# Crystals that contain nitrogen: calculated Young's modulus and maximum zone-centre phonon frequency without LO shift

I ran PBEsol calculations in Quantum ESPRESSO 7.5 for 12 crystals that contain nitrogen, and the table gives the resulting Young's modulus and maximum zone-centre phonon frequency without LO shift.

```
crystal    structure  Young's modulus (GPa)  max. phonon at Γ, no LO shift (cm⁻¹)
Y2Sc3N5         Immm                  341.1                                 612.8
Al2GaAs2N      I-4m2                  124.3                                 460.0
Zr3CN2         P-3m1                  424.2                                 585.7
YAlN2           P3m1                  116.5                                 706.5
AlBN2            R3m                  357.8                                1023.6
B6PN5             R3                  677.9                                1089.5
Sn3N4          I-43d                  102.3                                 699.4
YInN2       I4_1/amd                  245.2                                 494.3
AlGa2N3        I-4m2                  275.9                                 735.0
YSc4N5          I4/m                  365.3                                 567.9
Y3Sc2InN6      P-3m1                  290.4                                 587.4
Zr2TiTaN4     P4/mmm                  428.1                                 571.7
```

The lowest Young's modulus belonged to Sn3N4 (102.3 GPa) and the highest Young's modulus to B6PN5 (677.9 GPa). In this table the Young's modulus and the maximum zone-centre phonon frequency without LO shift showed no clear relation. Taking only the 4 crystals that contain aluminium, I got a mean Young's modulus of 218.6 GPa. The others gave a mean of 359.3 GPa. These results said nothing about whether each crystal can actually be made. Some of them exist only on paper.